Table of surface energy, density of states near the Fermi level, band gap and work function for films with (010) faces

Using ABINIT with PBE, the surface energy, density of states near the Fermi level, band gap and work function were calculated for 9 films with (010) faces. The table shows the results.

```
crystal	crystal structure	film	surface energy (J/m²)	DOS within 0.2 eV of the Fermi level (states/eV per atom)	band gap (eV)	work function (eV)
PtSi(010)	Pnma	5.5 Å	1.4	0.4	0.0	4.81
In4Sn(010)	C2/m	5.3 Å	0.4	0.5	0.0	3.98
BaSb2(010)	C2/m	12.9 Å	0.3	0.5	0.0	3.43
ZrPtGe2(010)	Pmn2_1	12.5 Å	1.1	0.5	0.0	3.78
Ru2AsP(010)	Pmc2_1	19.4 Å	1.9	0.5	0.0	4.18
ZrTiSi2(010)	Pmn2_1	13.5 Å	2.4	0.6	0.0	2.65
HfTiSi4(010)	Amm2	3.6 Å	1.9	0.9	0.0	4.52
ZrTiSi4(010)	Amm2	3.6 Å	1.9	1.0	0.0	4.51
W2Mo(010)	Cmmm	4.8 Å	3.8	1.9	0.0	4.09
```

In most cases, a crystal with a higher surface energy also has a higher density of states near the Fermi level. Compare PtSi(010) with BaSb2(010). The surface energy of PtSi(010) is higher (1.4 J/m² against 0.3 J/m²), while its density of states near the Fermi level is lower (0.4 states/eV per atom against 0.5 states/eV per atom). Another case to look at is ZrTiSi2(010) compared with ZrTiSi4(010). Although ZrTiSi2(010) has the higher surface energy of the two, at 2.4 J/m² against 1.9 J/m², its density of states near the Fermi level is lower: 0.6 states/eV per atom for ZrTiSi2(010), 1.0 states/eV per atom for ZrTiSi4(010). Looking at the surface energy column, the highest value belongs to W2Mo(010) (3.8 J/m²) and the lowest to BaSb2(010) (0.3 J/m²).